## Crystals that contain arsenic: calculated mean nearest-neighbour distance and formation energy

The table below collects the calculated mean nearest-neighbour distance and formation energy of 11 crystals that contain arsenic, obtained with MACE-MPA-0 in MACE 0.3.16. The mean atomic mass in the table is not a result of the calculations but follows from the formula.

```
crystal       structure  mean nearest-neighbour distance (Å)  formation energy (eV/atom)  mean atomic mass (u)
Mg3Sn2As2O2      I4/mmm                                 2.47                     −0.9473                 54.69
Al2Ga4As5N         P3m1                                 2.35                     −0.2708                 60.12
AlGa2InAs2P2         Pm                                 2.44                     −0.3718                 61.63
Ga5SbAs2N2           P1                                 2.17                     −0.1467                 64.82
AlGa2InAs4         P3m1                                 2.51                     −0.3389                 72.62
Sr2Sn2As3Cl3         Cm                                 2.84                     −1.0847                 74.38
AlIn5As5N            Pm                                 2.48                     −0.1441                 82.47
Zn3BiAs2P         P-6m2                                 2.52                      0.0917                 83.71
Ga3In3Sb2As4         Pm                                 2.58                     −0.2015                 91.40
Ag8SbAs3           Amm2                                 2.80                      0.0945                100.79
Zn3Pt3As2          Pmm2                                 2.62                     −0.1807                116.40
```

Of the crystals listed, Sr2Sn2As3Cl3 has the largest mean nearest-neighbour distance, 2.84 Å, and Ga5SbAs2N2 the smallest, 2.17 Å. Where the mean atomic mass is higher, the mean nearest-neighbour distance is usually larger too.

Against this tendency, Ga5SbAs2N2 has a higher mean atomic mass than Mg3Sn2As2O2 (64.82 u against 54.69 u) but a smaller mean nearest-neighbour distance (2.17 Å against 2.47 Å). Another counterexample involves Ga3In3Sb2As4 and Sr2Sn2As3Cl3. The mean atomic mass of Ga3In3Sb2As4 is higher, at 91.40 u against 74.38 u for Sr2Sn2As3Cl3, whereas its mean nearest-neighbour distance, 2.58 Å, is smaller than that of Sr2Sn2As3Cl3, 2.84 Å.